Calculated densities of states near the Fermi level for crystals of two elements

This file holds densities of states near the Fermi level for 14 crystals of two elements. The values come from PBEsol calculations run in GPAW 26.7.0. The mean atomic mass is not a calculated result. It follows from the formula.

| crystal | mean atomic mass (u) | DOS within 0.2 eV of the Fermi level (states/eV per atom) |
|---|---|---|
| Be5Pd (F-43m) | 25 | 0.146 |
| Al7Cu (Pmmm) | 32 | 0.385 |
| Al3Co (Imm2) | 35 | 0.344 |
| NaZn (CsCl type) | 44 | 0.435 |
| Al3Fe5 (Cmmm) | 45 | 0.975 |
| V4Zn5 (I4/mmm) | 59 | 0.693 |
| Co3Cu (Pmmm) | 60 | 1.101 |
| Zr2N (rutile) | 65 | 0.513 |
| Ag2O (CdI2 type) | 77 | 0.625 |
| CuAg (P4/nmm) | 86 | 0.278 |
| PtTe (R-3m) | 161 | 0.464 |
| InBi (CsCl type) | 162 | 0.586 |
| AgW3 (Cu3Au type) | 165 | 0.556 |
| Ta3Sb (Pm-3n) | 166 | 0.350 |

The highest density of states near the Fermi level belongs to Co3Cu (1.101 states/eV per atom). The lowest density of states near the Fermi level belongs to Be5Pd (0.146 states/eV per atom). Knowing the mean atomic mass of a crystal here does not help predict its density of states near the Fermi level.